Below you'll find the band gap and electron affinity of 7 films that contain sulfur. Everything was calculated in GPAW at the LDA level. The geometries come from an earlier relaxation with r2SCAN.

```
crystal         crystal structure    film  band gap (eV)  electron affinity (eV)
Zn2BeS3(11-20)               P3m1   3.7 Å          3.286                    3.32
InBiS2(010)                P2_1/m  11.1 Å          0.316                    4.93
CdHg4S5(100)                 Imm2   8.3 Å          0.824                    5.07
Pb2SeS(110)                P4/mmm  12.0 Å          1.064                    3.67
CuInS2(110)                 I-42d   7.8 Å          0.682                    4.69
TlS(100)                   I4/mcm   7.7 Å          1.326                    4.62
KSbS2(001)                   C2/c  14.6 Å          1.248                    3.71
```

Crystals with a larger band gap mostly have a smaller electron affinity. It doesn't hold for TlS(100) compared with Pb2SeS(110). Its band gap is larger (1.326 eV against 1.064 eV), yet its electron affinity, at 4.62 eV, is larger than that of Pb2SeS(110), at 3.67 eV. Of all the crystals listed, Zn2BeS3(11-20) comes out with the largest band gap, 3.286 eV, while InBiS2(010) has the smallest, 0.316 eV.